**Calculated maximum atomic spin moment and volume per atom for crystals that contain iron**

Here we list maximum atomic spin moment and volume per atom for 8 crystals that contain iron. The calculations used PBE and were run in the unnamed code.

\begin{tabular}{lrrr}
\hline
crystal & structure & max. spin moment of an atom (μB) & volume per atom (Å³) \\
\hline
Fe2P3H3O9 & P6\_3/m & 3.796 & 13.0 \\
MnFe2Ni7Pt2 & Pmm2 & 3.481 & 12.1 \\
Fe7CoN2 & P4/mmm & 2.975 & 10.8 \\
FeNiPt & Cm & 2.928 & 13.0 \\
FeCo3 & P4/mmm & 2.650 & 10.9 \\
FeCo & R-3m & 2.537 & 11.4 \\
V3Ga2Fe3N2 & P-4m2 & 1.560 & 11.4 \\
FeSiGe & Ima2 & 1.128 & 13.3 \\
\hline
\end{tabular}

FeSiGe has the largest volume per atom in the table, 13.3 Å³. Fe7CoN2 has the smallest volume per atom, 10.8 Å³. The maximum atomic spin moment does not follow the volume per atom in any clear way in these data. Of the crystals listed, 3 contain cobalt. On average their volume per atom is 11.0 Å³. The other crystals average 12.6 Å³.